**Calculated volume per atom, effective hole mass and effective electron mass of crystals of four elements**

The table lists the volume per atom, effective hole mass and effective electron mass of 6 crystals of four elements, which we calculate with r2SCAN in VASP 6.6.1. We take the mean atomic mass from the formula, not from the calculations.

| crystal | structure | volume per atom (Å³) | hole mass (mₑ) | mean atomic mass (u) | electron mass (mₑ) |
|---|---|---|---|---|---|
| AlB2As2P | P3m1 | 15.925 | 0.30 | 38.24 | 0.36 |
| Al2Ga2As3P | Cm | 22.183 | 0.22 | 56.14 | 0.12 |
| LiLaTa2O7 | I-4m2 | 13.478 | 1.50 | 56.34 | 0.54 |
| AlGaCu2Se4 | P222_1 | 21.720 | 0.34 | 67.46 | 0.12 |
| AlIn5As2P4 | Pmm2 | 25.618 | 0.19 | 72.90 | 0.08 |
| MgPb2Te2Se | I4mm | 30.437 | 0.26 | 128.81 | 0.18 |

Sorting the rows by effective hole mass shows that the volume per atom mostly drops along the way, so a larger effective hole mass tends to mean a smaller volume per atom. AlGaCu2Se4 and AlB2As2P go against this tendency. The effective hole mass of AlGaCu2Se4 is larger (0.34 mₑ against 0.30 mₑ), yet its volume per atom is larger (21.720 Å³ against 15.925 Å³).